### Density, minimum direct gap and mean nearest-neighbour distance of crystals of space group Cm

Calculations with r2SCAN in VASP 6.6.1 supplied the density, minimum direct gap and mean nearest-neighbour distance shown for the 10 crystals of space group Cm in this table. Mean atomic masses are listed for reference. They follow from the formulas rather than from the calculations.

```
crystal     density (g/cm³)  minimum direct gap (eV)  mean nearest-neighbour distance (Å)  mean atomic mass (u)
Ge3SnTe4              6.014                     0.63                               2.8379                 105.9
In4TeSe2S             5.536                     0.69                               2.7683                  97.1
Ge2TeS                5.108                     0.76                               2.5845                  76.2
ZrHf2TiO8             6.454                     3.54                               2.0062                  52.0
LaY5Al2O12            5.123                     5.17                               1.9946                  41.5
YSc2Ga3N6             5.790                     1.56                               2.1048                  39.3
MgZr2ZnO6             5.552                     3.27                               2.0459                  36.8
Al3Ga4P3N4            4.189                     0.76                               2.0159                  36.3
VZnAsO6               4.449                     2.44                               1.7324                  31.9
B2AsP                 4.187                     1.57                               1.9910                  31.9
```

The mean nearest-neighbour distance ranges from 1.7324 Å for VZnAsO6 to 2.8379 Å for Ge3SnTe4. Crystals with a higher mean atomic mass tend to have a larger mean nearest-neighbour distance as well, though the trend is not strict. Compare ZrHf2TiO8 with YSc2Ga3N6. The former has the higher mean atomic mass, 52.0 u against 39.3 u, but its mean nearest-neighbour distance is smaller, 2.0062 Å against 2.1048 Å. Another departure from the trend appears with LaY5Al2O12 and MgZr2ZnO6. Although the mean atomic mass of LaY5Al2O12 is higher (41.5 u compared with 36.8 u for MgZr2ZnO6), its mean nearest-neighbour distance (1.9946 Å) is smaller than that of MgZr2ZnO6 (2.0459 Å).